### Table: densities of states near the Fermi level of crystals of space group Imm2 that contain nitrogen

Calculations with PBE in CP2K gave the densities of states near the Fermi level listed here. The table holds 9 crystals of space group Imm2 that contain nitrogen. The atomic positions and cells were first relaxed with PBEsol. Note on the mass column: it is taken from the formula, not from the calculations.

| crystal | DOS within 0.2 eV of the Fermi level (states/eV per atom) | mean atomic mass (u) |
|---|---|---|
| ZrHf2CN2 | 0.26 | 81.37 |
| Cs2NF | 1.34 | 74.71 |
| Nb2RuWN3 | 0.64 | 73.25 |
| V4Ru4N | 0.88 | 69.12 |
| Ga2In3AsN4 | 0.08 | 61.49 |
| Zr2HfNb2C2N3 | 0.31 | 61.28 |
| TiTaNbN3 | 0.42 | 60.62 |
| HfTi2CN2 | 0.36 | 52.37 |
| Ti2Al2CN | 0.47 | 29.29 |

Density of states near the Fermi level does not tell us much about mean atomic mass here. There is no clear pattern. Group the crystals. 3 of them contain hafnium, with a mean density of states near the Fermi level of 0.31 states/eV per atom. The others give a mean of 0.64 states/eV per atom.